For 8 crystals that contain lead, the formation energy, maximum atomic spin moment, degree of spin polarisation near the Fermi level and Fermi velocity were calculated with PBEsol using GPAW, and the results are collected in the following table.

| crystal | structure | formation energy (eV/atom) | max. spin moment of an atom (μB) | degree of spin polarisation (%) | mean Fermi velocity (×10⁵ m/s) |
|---|---|---|---|---|---|
| CoPb | CsCl type | 0.5510 | 0.985 | 23.30 | 3.8 |
| Fe2RuPb | Heusler | 0.5303 | 2.244 | 49.44 | 2.9 |
| FeNiHgPb | P4mm | 0.3887 | 2.559 | 58.16 | 2.8 |
| CdFeNiPb | P4mm | 0.3688 | 2.510 | 58.91 | 2.8 |
| CdFePtPb | P4mm | 0.2455 | 2.611 | 68.14 | 2.7 |
| MnAgPtPb | F-43m | 0.1284 | 3.864 | 23.11 | 6.0 |
| MnNiRhPb | F-43m | 0.0865 | 3.552 | 30.93 | 4.0 |
| VPbO2 | R-3m | -1.5941 | 1.635 | 90.80 | 2.1 |

At one end of the range lies MnAgPtPb, with a Fermi velocity of 6.0 ×10⁵ m/s. At the other lies VPbO2, with 2.1 ×10⁵ m/s. Where the degree of spin polarisation near the Fermi level is higher, the Fermi velocity is mostly lower. An exception to the tendency is found in MnNiRhPb and CoPb, where the degree of spin polarisation near the Fermi level is higher for MnNiRhPb (30.93 % versus 23.30 %) while the Fermi velocity of MnNiRhPb is higher (4.0 ×10⁵ m/s versus 3.8 ×10⁵ m/s). Averaged over the 4 crystals that contain iron, the Fermi velocity is 2.8 ×10⁵ m/s. For the remaining crystals the mean is 4.0 ×10⁵ m/s. For CoPb, the degree of spin polarisation near the Fermi level is 23.30 % and the Fermi velocity is 3.8 ×10⁵ m/s. For MnAgPtPb, the degree of spin polarisation near the Fermi level is nearly the same at 23.11 %, while the Fermi velocity is clearly different at 6.0 ×10⁵ m/s.